**Crystals that contain lithium: calculated density, minimum direct gap, mean nearest-neighbour distance and effective hole mass**

We calculated the density, minimum direct gap, mean nearest-neighbour distance and effective hole mass of 9 crystals that contain lithium with RPBE in SIESTA 5.4.2. The results are collected in the table below.

| crystal | structure | density (g/cm³) | minimum direct gap (eV) | mean nearest-neighbour distance (Å) | hole mass (mₑ) |
|---|---|---|---|---|---|
| LiZrHfBiO6 | I-4 | 7.041 | 2.09 | 2.1802 | 1.5 |
| Na3Li3P2 | P3m1 | 1.541 | 1.01 | 2.7314 | 0.5 |
| Na3Li3Sb2 | P3m1 | 2.641 | 0.85 | 2.9957 | 0.3 |
| Na3Li3As2 | P3m1 | 2.236 | 0.60 | 2.8198 | 0.3 |
| LiPtClO6 | P312 | 5.267 | 0.76 | 1.8953 | 1.4 |
| LiYZrHfO6 | I-4 | 5.770 | 3.94 | 2.1683 | 1.2 |
| LiTaO3 | R-3 | 6.576 | 4.49 | 1.9809 | 1.9 |
| Li2TaNbO6 | R3 | 5.671 | 3.46 | 1.9526 | 2.0 |
| LiScZrHfO6 | I-4 | 5.401 | 3.02 | 2.1543 | 1.3 |

As a rule of thumb for this table, the larger the effective hole mass, the smaller the mean nearest-neighbour distance. Not every pair of crystals follows it. LiZrHfBiO6 and LiScZrHfO6 do not follow this tendency. LiZrHfBiO6 has the larger effective hole mass (1.5 mₑ against 1.3 mₑ), but its mean nearest-neighbour distance is larger (2.1802 Å against 2.1543 Å). Likewise, LiTaO3 does not follow the tendency when set against LiPtClO6. With 1.9 mₑ, LiTaO3 has the larger effective hole mass, while LiPtClO6 has 1.4 mₑ. The mean nearest-neighbour distance of LiTaO3, however, is larger: 1.9809 Å, where LiPtClO6 has 1.8953 Å. The mean nearest-neighbour distance is largest for Na3Li3Sb2, at 2.9957 Å, and smallest for LiPtClO6, at 1.8953 Å.

RPBE usually gives volumes slightly larger than measured, and so densities slightly too low.